**The ionisation energy and mean nearest-neighbour distance of films with (11-20) faces**

We calculated the ionisation energy and mean nearest-neighbour distance of 14 films with (11-20) faces using PBEsol as implemented in VASP. The table below collects the values.

| crystal | crystal structure | film | ionisation energy (eV) | mean nearest-neighbour distance (Å) |
|---|---|---|---|---|
| Al2B3SbN6(11-20) | – | 9 Å, Sb at the surface | 4.953 | 1.61 |
| GaAlN2(11-20) | P3m1 | 9.4 Å | 5.866 | 1.86 |
| YAlO3(11-20) | – | 8 Å, O at the surface | 6.503 | 1.93 |
| Al2TeC(11-20) | R3m | 5.4 Å | 4.390 | 2.09 |
| GaInAsN(11-20) | P3m1 | 7.2 Å | 4.672 | 2.15 |
| AlGa2AsP2(11-20) | P3m1 | 7.8 Å | 5.355 | 2.35 |
| BaSrO2(11-20) | P-6m2 | 5.5 Å | 2.253 | 2.39 |
| Al4SbAs2P(11-20) | R3m | 4.1 Å | 5.598 | 2.40 |
| Mg5TeS4(11-20) | R-3m | 5.7 Å | 4.327 | 2.56 |
| GaIn4As5(11-20) | R3m | 8.5 Å | 4.940 | 2.57 |
| CdHgTeS(11-20) | – | 8 Å, Te at the surface | 5.420 | 2.57 |
| SbAs(11-20) | R3m | 6.1 Å | 4.715 | 2.60 |
| MgZnTe2(11-20) | R3m | 4.4 Å | 5.683 | 2.60 |
| Ga2InSb3(11-20) | P3m1 | 8.8 Å | 4.566 | 2.67 |

No crystal in the table exceeded the ionisation energy of YAlO3(11-20), which came to 6.503 eV, and none fell below the 2.253 eV of BaSrO2(11-20). There was no obvious pattern connecting the ionisation energy to the mean nearest-neighbour distance in this set. Averaged over the 6 crystals that contain aluminium, the ionisation energy came to 5.444 eV. For the others it was 4.572 eV.